The table lists the band gaps of 11 crystals of space group Pmn2_1, calculated with GLLB-SC in GPAW. These calculations use structures that had already been relaxed with PBEsol. The mean atomic mass is simply worked out from the formula, not obtained from the calculations.

| crystal | mean atomic mass (u) | band gap (eV) |
|---|---|---|
| Al2SbAs | 63 | 1.558 |
| LiCuBr2 | 58 | 3.735 |
| FeSeS | 56 | 1.208 |
| Sr2Li2TeC | 55 | 1.740 |
| AlInP2 | 51 | 2.480 |
| ZnCu2SiS4 | 44 | 2.972 |
| InAlN2 | 42 | 2.190 |
| InHO2 | 37 | 4.146 |
| GaAlN2 | 31 | 4.662 |
| Li3VO4 | 17 | 6.032 |
| AlHO2 | 15 | 9.616 |

- The largest band gap belongs to AlHO2, at 9.616 eV. The smallest band gap belongs to FeSeS, at 1.208 eV.
- There is a general trend in the table. When the mean atomic mass is higher, the band gap is in most cases smaller.
- Not every pair follows the tendency. LiCuBr2 has the higher mean atomic mass (58 u, compared with 42 u for InAlN2), yet its band gap is larger (3.735 eV, compared with 2.190 eV).
- Among the crystals, 3 contain oxygen. Their mean band gap is 6.598 eV, while the other crystals have a mean of 2.568 eV.